Net spin moment per atom and maximum atomic orbital moment of crystals of three elements

To get a feel for how such data can be read, we start from a table of 15 crystals of three elements. Their net spin moment per atom and maximum atomic orbital moment were calculated with PBEsol+SOC in VASP 6.6.1. It is important to know that the atomic positions and cell shapes came from an earlier relaxation with HSE06. The values of mean atomic mass are not outcomes of the calculations but follow from the formula of each crystal.

| crystal | structure | mean atomic mass (u) | net moment per atom (μB) | max. orbital moment of an atom (μB) |
|---|---|---|---|---|
| MnCdTe2 | P-4m2 | 106 | 1.249 | 0.027 |
| Lu2NiO4 | I4/mmm | 68 | 0.000 | 0.065 |
| RePbF6 | R-3m | 63 | 0.360 | 0.125 |
| La2NiO4 | I4/mmm | 57 | 0.000 | 0.079 |
| BaReF6 | R-3m | 55 | 0.361 | 0.120 |
| CuWO4 | P2/c | 52 | 0.161 | 0.048 |
| SrReF6 | R-3m | 48 | 0.362 | 0.112 |
| Sr3NiO4 | Pm-3m | 48 | 0.248 | 0.284 |
| CoSnO3 | R-3 | 45 | 0.599 | 0.168 |
| MnSnO3 | R-3 | 44 | 1.000 | 0.000 |
| CaReF6 | R-3m | 43 | 0.362 | 0.109 |
| ZrNiO3 | R-3 | 40 | 0.399 | 0.158 |
| VSnO4 | Cmmm | 39 | 0.167 | 0.031 |
| Mn2As2O7 | C2/m | 34 | 0.909 | 0.000 |
| V2CuO6 | P-1 | 29 | 0.111 | 0.046 |

Averaged over the 3 crystals that contain manganese, the net spin moment per atom is 1.053 μB. For all the other crystals, the average is 0.261 μB. Knowing the mean atomic mass of a crystal in this table does not tell us much about its net spin moment per atom, since the two show no clear relation here.